Listed below are 9 crystals that contain indium together with their bulk modulus, mean nearest-neighbour distance, shear modulus and Poisson's ratio, as calculated with PBE+D3(BJ) using the unnamed code.

| crystal | structure | bulk modulus (GPa) | mean nearest-neighbour distance (Å) | shear modulus (GPa) | Poisson's ratio |
|---|---|---|---|---|---|
| AlGa2In3Se6 | Cm | 30.0 | 2.57 | 19 | 0.241 |
| Ga3InTe4 | P3m1 | 26.1 | 2.63 | 17 | 0.234 |
| InTe | C2/m | 30.2 | 2.88 | 17 | 0.265 |
| GaIn3Se3S | Pm | 28.6 | 2.54 | 16 | 0.257 |
| GaIn3Se4 | Cm | 27.7 | 2.59 | 15 | 0.265 |
| In4Se3S | R3m | 28.2 | 2.63 | 15 | 0.272 |
| InSe | P-6m2 | 27.0 | 2.66 | 15 | 0.267 |
| In8TeSe6S | R3m | 25.6 | 2.65 | 15 | 0.260 |
| In4TeSe2S | Pm | 25.4 | 2.65 | 14 | 0.261 |

- The highest bulk modulus in the table belongs to InTe (30.2 GPa), the lowest to In4TeSe2S (25.4 GPa).
- Crystals with a higher shear modulus tend to have a higher bulk modulus as well.
- The comparison of Ga3InTe4 with In4Se3S departs from the trend: the shear modulus is 17 GPa for Ga3InTe4 and 15 GPa for In4Se3S, but the bulk modulus is 26.1 GPa and 28.2 GPa, so Ga3InTe4 has the lower value.